Calculations with PBEsol in Quantum ESPRESSO provide the band gap and volume per atom of the 15 crystals that contain fluorine gathered in the table below. Unlike the other columns, the mean atomic mass requires no calculation of this kind, since it is fixed by the formula alone.

| crystal | band gap (eV) | mean atomic mass (u) | volume per atom (Å³) |
|---|---|---|---|
| LiHF2 (I4/mcm) | 7.89 | 11 | 7.7 |
| Mg2NF (I4_1/amd) | 2.19 | 20 | 11.0 |
| AlFeF5 (Immm) | 0.38 | 25 | 11.7 |
| AlGaF6 (R-3) | 6.08 | 26 | 11.5 |
| CoF3 (ReO3 type) | 0.00 | 29 | 13.3 |
| LaCN2F (Cmcm) | 2.60 | 40 | 12.9 |
| KAgF3 (P4/mmm) | 0.00 | 41 | 16.1 |
| NbNF (Pmn2_1) | 0.00 | 42 | 12.6 |
| K2PbClF6 (Fm-3m) | 0.00 | 43 | 20.9 |
| CsLiF2 (P4/mmm) | 3.85 | 44 | 20.8 |
| Rb2InCuF6 (Fm-3m) | 0.00 | 46 | 15.6 |
| NaIF2 (R-3m) | 2.44 | 47 | 22.6 |
| CsTiTlF6 (P3m1) | 4.13 | 55 | 18.0 |
| CsKClF (P4/mmm) | 4.37 | 57 | 31.9 |
| Au5Cl4F (I4/mmm) | 0.99 | 115 | 27.4 |

- A tendency can be seen between the two properties, in that a higher mean atomic mass usually comes with a larger volume per atom.
- A departure from this tendency is seen for NbNF and CoF3. Of the two, NbNF has the higher mean atomic mass, 42 u compared with 29 u, whereas its volume per atom, 12.6 Å³, is smaller than the 13.3 Å³ of CoF3.
- The largest volume per atom in the table belongs to CsKClF and the smallest to LiHF2, the two values being 31.9 Å³ and 7.7 Å³.